## Calculated formation energy and maximum atomic spin moment of crystals that contain sulfur

The table lists 13 crystals that contain sulfur with their formation energy and maximum atomic spin moment, all calculated with PBE in CP2K 2026.2.

```
crystal     structure  formation energy (eV/atom)  max. spin moment of an atom (μB)
MnZnSO           P3m1                       −1.08                             4.833
MnCdS2           P3m1                       −0.67                             4.799
Mn2SeS           C2/m                       −0.64                             4.542
Al3Fe3S4O4        R3m                       −1.20                             3.327
Cr4AlCuS8       F-43m                       −0.88                             3.274
CrAuS2           R-3m                       −0.60                             3.252
Cr4GaS8         F-43m                       −0.81                             3.119
Fe2SeS         P2_1/m                       −0.20                             2.910
TiCrS4           Cmmm                       −0.88                             2.696
GaFe4S8         F-43m                       −0.45                             1.747
Mg2ZrVS6           R3                       −1.20                             1.381
V4GeS8          F-43m                       −0.86                             1.209
Mg6CuS7          R-3m                       −1.19                             0.372
```

The maximum atomic spin moment ranges from 0.372 μB for Mg6CuS7 up to 4.833 μB for MnZnSO. The maximum atomic spin moments do not follow the formation energies in any clear way in these data.